The table below lists the Debye temperature, mean nearest-neighbour distance, shear modulus and elastic constant C12 of 6 crystals that contain potassium, calculated with PET-OMat-S in UPET 0.3.1.

```
crystal,structure,elastic Debye temperature (K),mean nearest-neighbour distance (Å),shear modulus (GPa),C12 (GPa)
KMnO2,I-42d,333.0,2.14,21,26.1
K3VBi2O9,P4/mmm,467.8,2.20,68,38.1
K3SF,Pm-3m,291.0,2.76,15,7.3
K3Cd2Cl7,I4/mmm,197.0,2.78,9,11.3
K2NbBiO6,P4/mmm,533.8,2.22,86,31.4
RbKSr6,P-6m2,117.0,4.29,4,7.3
```

In most cases a crystal with a higher Debye temperature than another has a smaller mean nearest-neighbour distance. KMnO2 and K2NbBiO6 break the rule: K2NbBiO6 has a higher Debye temperature (533.8 K against 333.0 K) and still a larger mean nearest-neighbour distance (2.22 Å against 2.14 Å). Start with the extremes: the mean nearest-neighbour distance is largest for RbKSr6, at 4.29 Å, and smallest for KMnO2, at 2.14 Å.